Here we compare 14 point defects in crystals that contain nitrogen. For each, the table gives the change in volume per atom, density of states near the Fermi level and distance to the site's neighbours. These were calculated with PBEsol, using VASP.

| crystal | crystal structure | defect | change in volume (%) | DOS within 0.4 eV of the Fermi level (states/eV per atom) | mean distance to neighbours (Å) |
|---|---|---|---|---|---|
| Al2AsN | Cm | Ga-doped, cell of 32 atoms | 0.09 | 0.06 | 1.990 |
| ScN | rock salt | 12.5% Zr | 0.54 | 0.10 | 2.231 |
| AlGaPN | Pm | C-doped, cell of 32 atoms | -0.27 | 0.10 | 2.010 |
| BaNa2BrN | P4/mmm | 25% Cd | -0.14 | 0.19 | 2.083 |
| Ti4C3N | Pm-3m | Zr-doped, cell of 32 atoms | 1.92 | 0.24 | 2.208 |
| Hf6CN5 | P2/m | 16.7% Sb | 5.02 | 0.27 | 2.402 |
| TaMoN | P4/nmm | O-doped, cell of 24 atoms | 0.22 | 0.29 | 2.249 |
| Ti4BS2N | P-3m1 | C-doped, cell of 32 atoms | 0.35 | 0.31 | 2.133 |
| Zr2HfN3 | C2/m | 16.7% O | 0.22 | 0.33 | 2.342 |
| HfTi2N3 | I4/mmm | Nb-doped, cell of 30 atoms | -0.74 | 0.39 | 2.171 |
| TiN | rock salt | O-doped, cell of 32 atoms | 0.31 | 0.40 | 2.197 |
| HfTi3N4 | R-3m | Pb-doped, cell of 32 atoms | 4.67 | 0.42 | 2.338 |
| Hf4CN2 | I-4m2 | B-doped, cell of 35 atoms | 1.14 | 0.46 | 2.308 |
| Hf3AlN | Cmcm | Cl-doped, cell of 30 atoms | 2.29 | 0.48 | 2.421 |

Crystals with a larger change in volume per atom mostly have a larger distance to the site's neighbours as well. This is a tendency, not a strict rule. An exception appears with Zr-doped Ti4C3N and Zr2HfN3 with 16.7% O. Of the two, Zr-doped Ti4C3N has the larger change in volume per atom: 1.92 % versus 0.22 %. Its distance to the site's neighbours, however, is smaller: 2.208 Å versus 2.342 Å.